### Effective electron mass and minimum direct gap of crystals that contain lead

Below are effective electron mass and minimum direct gap of 6 crystals that contain lead, calculated with PW91 using FLEUR. Geometries come from an earlier relaxation with r2SCAN. Mean atomic masses are from the formulas, not from the runs.

```
crystal                     mean atomic mass (u)  electron mass (mₑ)  minimum direct gap (eV)
CsPbBr3 (cubic perovskite)                   116               0.213                    1.675
Pb3SeS2 (I4/mmm)                             127               0.143                    0.382
MgPbTeSe (P3m1)                              110               0.381                    1.913
PbS (rock salt)                              120               0.151                    0.428
PbZrO3 (cubic perovskite)                     69               0.277                    2.460
PbClF (P4/nmm)                                87               0.442                    3.442
```

PbClF has the largest minimum direct gap (3.442 eV), Pb3SeS2 the smallest (0.382 eV). The minimum direct gap and the effective electron mass tend to move together: larger minimum direct gap, larger effective electron mass. One exception is PbZrO3. Its minimum direct gap is larger than that of MgPbTeSe (2.460 eV vs 1.913 eV), but its effective electron mass is smaller (0.277 mₑ vs 0.381 mₑ).